Table of effective hole mass, band gap and volume per atom for crystals of space group I-42m

VASP 6.6.1 was used with r2SCAN to calculate effective hole mass, band gap and volume per atom. The calculations cover 9 crystals of space group I-42m. The table below gives the results. The mean atomic mass is fixed by the composition. The calculations play no part in it.

```json
[
  {"crystal": "ZnAu2SiS4", "hole mass (mₑ)": 0.34, "band gap (eV)": 0.8, "mean atomic mass (u)": 76.96, "volume per atom (Å³)": 20.400},
  {"crystal": "GaAg2BiS4", "hole mass (mₑ)": 0.63, "band gap (eV)": 0.8, "mean atomic mass (u)": 77.84, "volume per atom (Å³)": 24.554},
  {"crystal": "Ga3InN4", "hole mass (mₑ)": 0.31, "band gap (eV)": 1.4, "mean atomic mass (u)": 47.50, "volume per atom (Å³)": 12.383},
  {"crystal": "LiInCd2Se4", "hole mass (mₑ)": 0.38, "band gap (eV)": 1.6, "mean atomic mass (u)": 82.81, "volume per atom (Å³)": 27.619},
  {"crystal": "CdCu2I4", "hole mass (mₑ)": 0.67, "band gap (eV)": 1.7, "mean atomic mass (u)": 106.73, "volume per atom (Å³)": 33.260},
  {"crystal": "ScTi2AgO6", "hole mass (mₑ)": 1.75, "band gap (eV)": 1.8, "mean atomic mass (u)": 34.46, "volume per atom (Å³)": 10.820},
  {"crystal": "MgZn3O4", "hole mass (mₑ)": 0.75, "band gap (eV)": 1.8, "mean atomic mass (u)": 35.56, "volume per atom (Å³)": 11.840},
  {"crystal": "CdAg2I4", "hole mass (mₑ)": 0.62, "band gap (eV)": 2.2, "mean atomic mass (u)": 119.39, "volume per atom (Å³)": 38.501},
  {"crystal": "K2CaSiO4", "hole mass (mₑ)": 2.70, "band gap (eV)": 3.9, "mean atomic mass (u)": 26.29, "volume per atom (Å³)": 16.264}
]
```

In this table, a larger band gap tends to go with a larger effective hole mass. The tendency has exceptions. LiInCd2Se4 and GaAg2BiS4 are an example of an exception. Although the band gap of LiInCd2Se4 is larger, at 1.6 eV against 0.8 eV, its effective hole mass is smaller, at 0.38 mₑ against 0.63 mₑ. Consider the 3 crystals that contain oxygen. Their band gap averages 2.5 eV. The remaining crystals average 1.4 eV.